SIESTA was used with PBEsol to calculate volume per atom and band gap. The calculations cover 8 crystals that contain oxygen. The table below gives the results. The column for mean atomic mass does not come from the calculations. It is derived from the formula of each crystal.

```json
[
  {"crystal": "GeO2 (P4_2/mnm)", "volume per atom (Å³)": 9.7, "band gap (eV)": 0.9, "mean atomic mass (u)": 34.9},
  {"crystal": "Zn5CoO6 (P3m1)", "volume per atom (Å³)": 11.7, "band gap (eV)": 0.0, "mean atomic mass (u)": 40.2},
  {"crystal": "La2Si2O7 (C2/m)", "volume per atom (Å³)": 14.6, "band gap (eV)": 4.5, "mean atomic mass (u)": 40.5},
  {"crystal": "MgZn2CdO4 (Ima2)", "volume per atom (Å³)": 13.4, "band gap (eV)": 0.9, "mean atomic mass (u)": 41.4},
  {"crystal": "SrCaZrRuO6 (Pmmm)", "volume per atom (Å³)": 12.7, "band gap (eV)": 0.0, "mean atomic mass (u)": 41.6},
  {"crystal": "TaNbO5 (C2/m)", "volume per atom (Å³)": 13.8, "band gap (eV)": 1.6, "mean atomic mass (u)": 50.6},
  {"crystal": "MgCd3O4 (P-4m2)", "volume per atom (Å³)": 15.2, "band gap (eV)": 0.2, "mean atomic mass (u)": 53.2},
  {"crystal": "BiSbO4 (Cmmm)", "volume per atom (Å³)": 14.6, "band gap (eV)": 0.6, "mean atomic mass (u)": 65.8}
]
```

Crystals with a higher mean atomic mass mostly have a larger volume per atom as well. The tendency does not hold for every pair. For SrCaZrRuO6, the mean atomic mass is higher than for La2Si2O7 (41.6 u and 40.5 u), but the volume per atom is smaller (12.7 Å³ and 14.6 Å³). Zn5CoO6 and La2Si2O7 stand close together in mean atomic mass, at 40.2 u and 40.5 u. In volume per atom they are clearly apart, at 11.7 Å³ and 14.6 Å³.